**Distance to the site's neighbours, change in volume per atom and density of states near the Fermi level of point defects in crystals that contain nitrogen**

For 8 point defects in crystals that contain nitrogen, the table gives the distance to the site's neighbours, change in volume per atom and density of states near the Fermi level as calculated with PBE in Quantum ESPRESSO 7.5.

```
crystal    crystal structure                                                               defect  mean distance to neighbours (Å)  change in volume (%)  DOS within 0.4 eV of the Fermi level (states/eV per atom)
TiTaNbN3               P-6m2                                                               25% Bi                             2.82                 7.846                                                      0.396
Zr3HfC2N2                 Cm                                                                25% S                             2.50                 5.546                                                      0.303
ZrVCN                   P3m1                                                              11.1% P                             2.40                 3.002                                                      0.647
Ta2Nb3N5               P-6m2                                                                20% C                             2.23                 1.036                                                      0.290
NbN                  WC type  O-doped, +1.5% biaxial strain in the (0001) plane, cell of 36 atoms                             2.27                 0.162                                                      0.106
YSc5N6                 P-3m1                                                              16.7% O                             2.32                -0.360                                                      0.150
Zr2CN                   R-3m                                                               25% Hf                             2.30                -0.914                                                      0.249
ZrHf5N6                P-6m2                                                              6.67% W                             2.23                -0.947                                                      0.266
```

A larger change in volume per atom tends to go with a higher density of states near the Fermi level. Compare O-doped NbN and ZrHf5N6 with 6.67% W: the change in volume per atom of O-doped NbN is larger (0.162 % against -0.947 %), but its density of states near the Fermi level is lower (0.106 states/eV per atom against 0.266 states/eV per atom).